Computed density of states near the Fermi level and surface energy for films that contain yttrium

The table below lists the density of states near the Fermi level and surface energy of 9 films that contain yttrium, all calculated with LDA in VASP 6.6.1.

| crystal | crystal structure | film | DOS within 0.2 eV of the Fermi level (states/eV per atom) | surface energy (J/m²) |
|---|---|---|---|---|
| YSc2N3(10-10) | P-3m1 | 11.2 Å | 0.30 | 3.339 |
| YB4(100) | P4/mbm | 14.0 Å | 0.21 | 2.908 |
| YIr2Si2(100) | I4/mmm | 12.0 Å | 0.50 | 2.444 |
| YB6(111) | Pm-3m | 11.7 Å | 0.12 | 1.689 |
| YTi2Ga4(101) | I4/mmm | 12.5 Å | 0.82 | 1.615 |
| YMgGa(10-10) | P-62m | 18.5 Å | 0.51 | 1.524 |
| YAg2(100) | I4/mmm | 3.6 Å | 0.88 | 1.503 |
| YVAs4(100) | Pmn2_1 | 5.3 Å | 0.60 | 1.088 |
| LaY(11-20) | WC type | 5.3 Å | 1.95 | 1.059 |

The surface energy ranges from 1.059 J/m² for LaY(11-20) up to 3.339 J/m² for YSc2N3(10-10). Where the surface energy is higher, the density of states near the Fermi level tends to be lower. With a surface energy of 3.339 J/m², YSc2N3(10-10) outranks YB6(111) at 1.689 J/m². Its density of states near the Fermi level, however, comes out higher: 0.30 states/eV per atom for YSc2N3(10-10) against 0.12 states/eV per atom for YB6(111).